### Table of electronic permittivity and maximum zone-centre phonon frequency without LO shift for crystals of two elements

This table holds electronic permittivity and maximum zone-centre phonon frequency without LO shift for 18 crystals of two elements. The values come from PBE+D3 calculations run in Quantum ESPRESSO.

```
crystal            electronic relative permittivity  max. phonon at Γ, no LO shift (cm⁻¹)
CaTe (rock salt)                              6.758                                158.11
SrTe (rock salt)                              6.058                                116.54
GaN (zinc blende)                             5.981                                529.50
CaSe (rock salt)                              5.691                                178.41
MgS (rock salt)                               5.422                                238.41
CaS (rock salt)                               5.037                                225.38
SrS (rock salt)                               4.675                                180.34
AlN (zinc blende)                             4.606                                650.18
BN (zinc blende)                              4.598                               1037.55
LiI (rock salt)                               4.247                                135.03
LiBr (rock salt)                              3.489                                151.94
MgBr2 (CdI2 type)                             3.400                                297.46
NaH (rock salt)                               3.140                                546.42
LiCl (rock salt)                              2.999                                182.71
KH (rock salt)                                2.737                                455.65
NaCl (rock salt)                              2.502                                150.57
LiCl (wurtzite)                               2.498                                384.96
LiF (rock salt)                               2.059                                307.89
```

The highest electronic permittivity in the table belongs to CaTe, at 6.758. At the other end is LiF, with 2.059. Sorting the crystals by maximum zone-centre phonon frequency without LO shift leaves the electronic permittivities without a clear trend. A mean electronic permittivity of 5.829 holds for the 3 crystals that contain calcium, compared with 3.894 for the others.